# Arsenic-doped crystals that contain sulfur: substitution energy, distance to the site's neighbours and change in volume per atom

Values of substitution energy, distance to the site's neighbours and change in volume per atom for 15 arsenic-doped crystals that contain sulfur follow. They were calculated with PBEsol in Quantum ESPRESSO.

| crystal | crystal structure | defect | substitution energy (eV) | mean distance to neighbours (Å) | change in volume (%) |
|---|---|---|---|---|---|
| Zn5CdS6 | P3m1 | As-doped, cell of 36 atoms | 2.404 | 2.43 | 0.5 |
| HgS | P6_3mc | As-doped, cell of 36 atoms | 1.296 | 2.55 | 0.5 |
| Cd2SeS | P3m1 | As-doped, cell of 36 atoms | 1.986 | 2.58 | -0.1 |
| MnS | R-3m | As-doped, cell of 28 atoms | 1.875 | 2.53 | -0.1 |
| Sr3Sc2Cu2S2O5 | I4/mmm | As-doped, cell of 28 atoms | 1.622 | 2.43 | 1.7 |
| Zn6Se5S | Cm | As-doped, cell of 24 atoms | 1.965 | 2.39 | -0.4 |
| CdHgS2 | P3m1 | As-doped, cell of 36 atoms | 1.585 | 2.56 | 0.5 |
| Ti4BS2N | P-3m1 | As-doped, cell of 32 atoms | 3.481 | 2.39 | 4.6 |
| Hf2SN2 | P6_3/mmc | As-doped, cell of 30 atoms | 2.866 | 2.98 | 1.1 |
| Li2Fe2CS | P4mm | As-doped, cell of 24 atoms | -1.423 | 2.31 | 6.1 |
| Ba2Ag2CS | P-6m2 | As-doped, cell of 24 atoms | -4.146 | 2.75 | 3.7 |
| Zr2SN2 | C2/m | As-doped, +2.4% biaxial strain in the (11-20) plane, cell of 35 atoms | 2.765 | 3.21 | 0.1 |
| Be5SO4 | R3m | As-doped, cell of 40 atoms | 2.677 | 2.08 | 0.3 |
| Cd6SeS5 | P-3m1 | As-doped, cell of 36 atoms | 1.962 | 2.75 | 0.6 |
| Pb2SeS | P4/mmm | As-doped, +0.75% biaxial strain in the (001) plane, cell of 32 atoms | 1.525 | 2.96 | -0.4 |

The largest distance to the site's neighbours belongs to As-doped Zr2SN2, at 3.21 Å. The smallest distance to the site's neighbours belongs to As-doped Be5SO4, at 2.08 Å. The change in volume per atom does not follow the distance to the site's neighbours in any clear way here. Although As-doped Sr3Sc2Cu2S2O5 and As-doped Ti4BS2N have almost equal distance to the site's neighbours (2.43 Å, 2.39 Å), the change in volume per atom is 1.7 % for As-doped Sr3Sc2Cu2S2O5 and 4.6 % for As-doped Ti4BS2N. The energies given are for neutral defects, taking the pure elements as the source and sink of atoms.